### Calculated elastic constant C12 and Debye temperature of crystals of space group P4/mmm that contain oxygen

The table below lists the elastic constant C12 and Debye temperature of 10 crystals of space group P4/mmm that contain oxygen. All values were calculated with PET-OMat-S in UPET.

```
crystal    C12 (GPa)  elastic Debye temperature (K)
K2NbSbO6          58                         659.44
La2AlFeO6         65                         588.21
Sr2MnFeO6         69                         577.89
K2WSnO6           71                         547.96
La2ZnSiO6        114                         518.15
Ba2ScTaO6         85                         492.97
BaSrHf2O6         81                         481.75
LaFeSO2          145                         415.59
SrLaFe2O5        134                         413.22
CdCoO2           105                         390.17
```

The elastic constant C12 was highest for LaFeSO2, at 145 GPa, and lowest for K2NbSbO6, at 58 GPa. The Debye temperature and the elastic constant C12 tended to move in opposite directions: where the Debye temperature was higher, the elastic constant C12 was usually lower. A comparison of La2ZnSiO6 and BaSrHf2O6 gave a contrary result: La2ZnSiO6 had a higher Debye temperature (518.15 K, against 481.75 K for BaSrHf2O6), but its elastic constant C12 was higher (114 GPa, against 81 GPa). Among the crystals in the table, 4 contain lanthanum. Their mean elastic constant C12 was 114 GPa, while that of the others was 78 GPa.